Using Quantum ESPRESSO at the PBE level, the volume per atom and band gap were computed for 7 crystals that contain cadmium, and the table below reports them.

```
crystal                     volume per atom (Å³)  band gap (eV)
CsCdBr3 (cubic perovskite)                  35.5            0.7
Cs2Cd2Br3Cl3 (P-6m2)                        35.3            3.1
RbCd4As3 (P4/mmm)                           28.1            0.0
CdCu2SnSe4 (I-42m)                          25.3            0.0
Cd6TeSe2S3 (P4/mmm)                         23.2            0.0
MgCd (Pmma)                                 21.7            0.0
Ti2CdN2 (P4mm)                              16.6            0.0
```

Looking at the volume per atom column, CsCdBr3 stands at the top with 35.5 Å³, whereas Ti2CdN2, at 16.6 Å³, has the smallest volume per atom of the table. In general, a larger volume per atom goes along with a larger band gap in these crystals, with some exceptions.

One exception is CsCdBr3 compared with Cs2Cd2Br3Cl3. Although the volume per atom of CsCdBr3 is larger, at 35.5 Å³ against 35.3 Å³, its band gap of 0.7 eV is smaller than the 3.1 eV of Cs2Cd2Br3Cl3. A similar volume per atom, 35.5 Å³ for CsCdBr3 and 35.3 Å³ for Cs2Cd2Br3Cl3, does not lead to a similar band gap here: the values are 0.7 eV and 3.1 eV.